The table holds 8 crystals of two elements with their maximum zone-centre phonon frequency without LO shift, linear thermal expansion coefficient at 300 K and elastic constant C12, all calculated with PBE using VASP.

```
crystal     structure  max. phonon at Γ, no LO shift (cm⁻¹)  linear thermal expansion at 300 K (×10⁻⁶/K)  C12 (GPa)
HfB         rock salt                                 453.7                                          6.3         61
LiCl        rock salt                                 171.5                                         50.3         22
LiF         rock salt                                 279.3                                         34.5         46
ZnS       zinc blende                                 261.1                                          7.9         55
Mg2Ge    antifluorite                                 248.8                                         16.2         21
Na2S     antifluorite                                 197.2                                         26.3         15
BaB6            Pm-3m                                1109.6                                          4.8         26
NaF         rock salt                                 228.8                                         33.4         22
```

I get the smallest linear thermal expansion coefficient at 300 K for BaB6 (4.8 ×10⁻⁶/K) and the largest linear thermal expansion coefficient at 300 K for LiCl (50.3 ×10⁻⁶/K). Where the linear thermal expansion coefficient at 300 K is larger, the maximum zone-centre phonon frequency without LO shift is usually lower. The rule is not strict. One exception is LiF: its linear thermal expansion coefficient at 300 K is larger than that of Mg2Ge (34.5 ×10⁻⁶/K against 16.2 ×10⁻⁶/K), yet its maximum zone-centre phonon frequency without LO shift is higher (279.3 cm⁻¹ against 248.8 cm⁻¹).